Calculated surface energy and mean nearest-neighbour distance of films with (001) faces

Calculations with SevenNet-l3i5+D3(BJ) in SevenNet give the surface energy and mean nearest-neighbour distance of 8 films with (001) faces, collected in the table.

```
crystal,crystal structure,film,surface energy (J/m²),mean nearest-neighbour distance (Å)
MgTi2O5(001),Cmcm,9.9 Å,1.397,1.8489
LiErO2(001),I4_1/amd,5.2 Å,0.997,2.1652
HfGeO4(001),I4_1/a,10.6 Å,1.255,1.8425
ZnP2O6(001),C2/c,7.1 Å,1.300,1.5740
ScAlO3(001),C2/m,17.3 Å,1.878,1.8221
ZrTiO4(001),C2/m,7.2 Å,1.471,1.9353
ReTeS(001),F-43m,15.0 Å,0.817,2.4731
Ba2PbO4(001),I4/mmm,13.4 Å,0.713,2.3350
```

A higher surface energy mostly goes with a smaller mean nearest-neighbour distance. The trend does not hold for ZrTiO4(001) and HfGeO4(001). Although the surface energy of ZrTiO4(001) is higher (1.471 J/m² versus 1.255 J/m²), its mean nearest-neighbour distance, 1.9353 Å, is larger than that of HfGeO4(001), 1.8425 Å.